Results for films with (001) faces: work function and density of states near the Fermi level

The table lists the work function and density of states near the Fermi level of 12 films with (001) faces, which we calculate with PBE in VASP 6.6.1. These calculations start from structures that we relax beforehand with PBEsol.

```
crystal,crystal structure,film,work function (eV),DOS within 0.2 eV of the Fermi level (states/eV per atom)
CoPt(001),–,"9 Å, Pt at the surface",5.3,1.3
Co3Ni(001),–,"14 Å, Ni at the surface",4.8,1.2
WMo2(001),Fmmm,6.6 Å,4.7,0.9
CoCu(001),P2/m,12.1 Å,4.9,0.9
WC(001),Cmcm,4.5 Å,4.5,0.7
CoNiSiGe(001),P2_1,9.0 Å,4.6,0.7
ScSi(001),Cmcm,7.3 Å,3.6,0.7
WGe2(001),I4/mmm,16.4 Å,4.5,0.6
MnAlGe(001),P4/nmm,11.7 Å,4.6,0.5
VO2(001),P4_2/mnm,7.0 Å,4.7,0.4
NbGe2(001),I4/mmm,8.5 Å,4.1,0.4
ScBi(001),rock salt,14.9 Å,4.1,0.2
```

Sorting the rows by density of states near the Fermi level shows that the work function mostly grows along with it, so a higher density of states near the Fermi level tends to mean a larger work function. ScSi(001) and VO2(001) go against this tendency. The density of states near the Fermi level of ScSi(001) is higher (0.7 states/eV per atom against 0.4 states/eV per atom), yet its work function is smaller (3.6 eV against 4.7 eV). Among the crystals that contain cobalt, 4 in all, the mean work function is 4.9 eV. For the rest it is 4.3 eV.